### Table of electron affinity, band gap and surface energy for films that contain caesium

The following table gives calculated values of electron affinity, band gap and surface energy for 12 films that contain caesium. All calculations used PBEsol and were run in the unnamed plane-wave code.

| crystal | crystal structure | film | electron affinity (eV) | band gap (eV) | surface energy (J/m²) |
|---|---|---|---|---|---|
| CsAg3S2(100) | C2/m | 7.3 Å | 3.18 | 0.934 | 0.49 |
| CsErSe4(100) | P4/nbm | 6.1 Å | 4.53 | 0.155 | 0.43 |
| CsCd4P3(11-20) | R-3m | 4.3 Å | 2.24 | 1.132 | 0.41 |
| Cs5RbCl6(10-10) | P-3m1 | 12.6 Å | 2.08 | 3.291 | 0.28 |
| Cs2O(001) | Pnnm | 10.5 Å | 1.31 | 0.364 | 0.28 |
| Cs3AlF6(110) | Fm-3m | 6.5 Å | 1.31 | 4.985 | 0.21 |
| CsNiCl3(11-20) | P6_3/mmc | 7.1 Å | 4.31 | 1.011 | 0.17 |
| CsCrCl3(010) | C2/m | 7.1 Å | 3.37 | 0.280 | 0.15 |
| Cs2SiF6(110) | Fm-3m | 6.3 Å | 1.22 | 6.515 | 0.15 |
| Cs2PtH3F3(110) | Fmm2 | 6.2 Å | 2.74 | 2.704 | 0.15 |
| CsCN(010) | Amm2 | 14.4 Å | 1.53 | 4.169 | 0.13 |
| Cs2NF(100) | Imm2 | 7.4 Å | 3.43 | 0.665 | -0.12 |

Reading down the electron affinity column, the largest value is that of CsErSe4(100), 4.53 eV, and the smallest value is that of Cs2SiF6(110), 1.22 eV. As a rule, though not without exception, a crystal with a larger electron affinity has a smaller band gap. An exception: Cs2PtH3F3(110) has a larger electron affinity than Cs2O(001) (2.74 eV and 1.31 eV), but the band gap of Cs2PtH3F3(110), 2.704 eV, is larger than that of Cs2O(001), 0.364 eV.